# Crystals of two elements: calculated volume per atom, density of states near the Fermi level and density

We calculate the volume per atom, density of states near the Fermi level and density of 12 crystals of two elements with r2SCAN in GPAW 26.7.0, and the table below gives the results. The column of mean atomic masses needs no calculation, since the formula fixes it.

| crystal | structure | mean atomic mass (u) | volume per atom (Å³) | DOS within 0.2 eV of the Fermi level (states/eV per atom) | density (g/cm³) |
|---|---|---|---|---|---|
| SnC5 | P3m1 | 29.79 | 8.6 | 0.1 | 5.726 |
| NbO2 | I4_1/amd | 41.63 | 11.7 | 0.2 | 5.892 |
| Al2Co | CdI2 type | 37.63 | 13.4 | 0.5 | 4.655 |
| Cu3Pb | I4/mmm | 99.46 | 15.1 | 0.3 | 10.908 |
| Ti3Ir | Pm-3n | 83.96 | 15.6 | 1.3 | 8.928 |
| Ti2Ni | antifluorite | 51.48 | 16.4 | 1.6 | 5.206 |
| IrS2 | rutile | 85.45 | 17.5 | 0.8 | 8.093 |
| MgAu3 | Cu3Au type | 153.80 | 17.5 | 0.3 | 14.565 |
| AlAs | rock salt | 50.95 | 18.3 | 0.4 | 4.631 |
| ZrAg | R-3m | 99.55 | 20.0 | 1.0 | 8.280 |
| Mg3Sb | Cu3Au type | 48.67 | 22.4 | 0.4 | 3.609 |
| AuSb4 | I4_1/a | 136.80 | 29.0 | 0.5 | 7.844 |

The density ranges from 3.609 g/cm³ for Mg3Sb to 14.565 g/cm³ for MgAu3. Crystals with a higher mean atomic mass mostly have a higher density as well.

AlAs and SnC5 go against this tendency: AlAs has the higher mean atomic mass (50.95 u against 29.79 u), yet its density is lower, 4.631 g/cm³ against 5.726 g/cm³. The volume per atom of AlAs is 18.3 Å³, while that of SnC5 is 8.6 Å³. This difference outweighs the heavier atoms of AlAs and makes it the less dense crystal.